**A comparison of crystals that contain antimony by effective electron mass and band gap**

My calculations with r2SCAN in VASP gave the effective electron mass and band gap of the 11 crystals that contain antimony shown in the table. The atomic positions and cell shapes come from a relaxation that I had done before with rev-vdW-DF2. I did not calculate the mean atomic mass, since it can be worked out from the chemical formula alone.

| crystal | electron mass (mₑ) | mean atomic mass (u) | band gap (eV) |
|---|---|---|---|
| ScGeSb3Te7 (P3m1) | 0.199 | 114.7 | 0.397 |
| FeSbO3 (P4mm) | 1.881 | 45.1 | 1.114 |
| GeBi2Sb2S7 (P3m1) | 0.235 | 79.9 | 0.678 |
| AlSbO3 (P4mm) | 0.339 | 39.3 | 1.433 |
| SnBiSbTe4 (R3m) | 0.151 | 137.1 | 0.419 |
| ScSbO3 (P4mm) | 0.312 | 42.9 | 0.842 |
| ScGe2SbTe5 (P3m1) | 0.210 | 105.6 | 0.365 |
| HgSbI2N (Amm2) | 1.007 | 118.0 | 1.535 |
| GeBi2Sb2Te7 (P-3m1) | 0.091 | 135.6 | 0.362 |
| YGeSb3Te7 (P3m1) | 0.479 | 118.3 | 0.455 |
| GeBi3SbTe7 (P3m1) | 0.123 | 142.9 | 0.508 |

There is a rough trend in the table. The crystals with a larger band gap usually also have a larger effective electron mass. An example that breaks the pattern is GeBi3SbTe7 compared with ScGe2SbTe5. Its band gap (0.508 eV) is larger than that of ScGe2SbTe5 (0.365 eV), and still its effective electron mass (0.123 mₑ) is smaller than the 0.210 mₑ of ScGe2SbTe5. A further exception in my data is GeBi2Sb2S7 compared with YGeSb3Te7. Although the band gap of GeBi2Sb2S7 is larger (0.678 eV, against 0.455 eV for YGeSb3Te7), its effective electron mass is smaller, at 0.235 mₑ compared with 0.479 mₑ.